This table collects calculated shear modulus, longitudinal speed of sound, mean nearest-neighbour distance and Debye temperature for 18 crystals that contain strontium. The calculations used rigid-ion Morse and were carried out in LAMMPS 22 Jul 2025. The calculations say nothing about whether all of these crystals can be made, and some of them exist only on paper.

| crystal | structure | shear modulus (GPa) | longitudinal speed of sound (km/s) | mean nearest-neighbour distance (Å) | elastic Debye temperature (K) |
|---|---|---|---|---|---|
| SrCaZr2O6 | P4/mmm | 98.7 | 8.148 | 2.239 | 623.75 |
| SrZrAl2O6 | P4/mmm | 86.7 | 7.743 | 1.990 | 618.13 |
| SrSc2ZrO6 | Pmc2_1 | 83.2 | 7.685 | 2.126 | 591.67 |
| Sr2SiGeO6 | Fm-3m | 93.1 | 7.625 | 2.033 | 607.60 |
| Sr2ZrTiO6 | P4/m | 95.8 | 7.475 | 2.129 | 602.46 |
| Sr2ZrTiO6 | P4/mcc | 94.8 | 7.462 | 2.128 | 599.49 |
| SrZrO3 | P4/mbm | 98.9 | 7.436 | 2.208 | 588.61 |
| Sr3Ti2SnO9 | P4/mmm | 96.0 | 7.291 | 2.129 | 595.71 |
| SrZrO3 | Pnma | 88.7 | 7.161 | 2.195 | 557.69 |
| BaSrZrTiO6 | P4_2/mmc | 89.1 | 7.138 | 2.162 | 552.25 |
| BaSrZrSnO6 | F-43m | 95.7 | 6.866 | 2.227 | 536.17 |
| SrCaO2 | R-3m | 52.0 | 6.142 | 2.451 | 461.74 |
| SrCaO2 | P4/nmm | 50.4 | 6.059 | 2.409 | 454.95 |
| Sr3Ca2O5 | C2/m | 49.1 | 5.856 | 2.458 | 437.56 |
| Ba3SrZr2O8 | Amm2 | 55.2 | 5.693 | 2.249 | 402.64 |
| BaSrTiO4 | I4mm | 49.4 | 5.616 | 2.163 | 408.58 |
| SrO | NiAs type | 38.1 | 4.976 | 2.585 | 354.41 |
| Ba3Sr2CaO6 | P-62m | 31.8 | 4.463 | 2.576 | 303.98 |

The Debye temperature mostly increases along with the longitudinal speed of sound, with some exceptions. Compare SrSc2ZrO6 and Sr2ZrTiO6 (P4/m): the longitudinal speed of sound is 7.685 km/s for SrSc2ZrO6 and 7.475 km/s for Sr2ZrTiO6 (P4/m), so SrSc2ZrO6 has the higher longitudinal speed of sound. Its Debye temperature is nevertheless lower, at 591.67 K against 602.46 K.